**Calculated band gaps of crystals of three elements**

Below we give the band gaps for 8 crystals of three elements, as calculated with MS2 in GPAW. All calculations use structures that we first relax with r2SCAN. Unlike the other columns, the mean atomic mass is not a calculated result. It follows from the formula alone.

| crystal | structure | mean atomic mass (u) | band gap (eV) |
|---|---|---|---|
| Li4PH | I4_1/a | 9.96 | 1.525 |
| K2PtF4 | P4/mmm | 49.90 | 1.729 |
| Li2NbSe2 | Fmm2 | 52.95 | 0.000 |
| ZrSi5Ge6 | P3m1 | 55.62 | 0.000 |
| Al5GaN6 | P3m1 | 24.06 | 3.761 |
| Rh2IrSn | I4/mmm | 129.19 | 0.000 |
| GeSiC2 | R3m | 31.18 | 0.613 |
| HfMoN2 | P4/mmm | 75.61 | 0.000 |

A larger band gap mostly goes with a lower mean atomic mass in this set. The trend does not hold for K2PtF4 and Li4PH. Although the band gap of K2PtF4 is larger (1.729 eV against 1.525 eV), its mean atomic mass is higher (49.90 u against 9.96 u).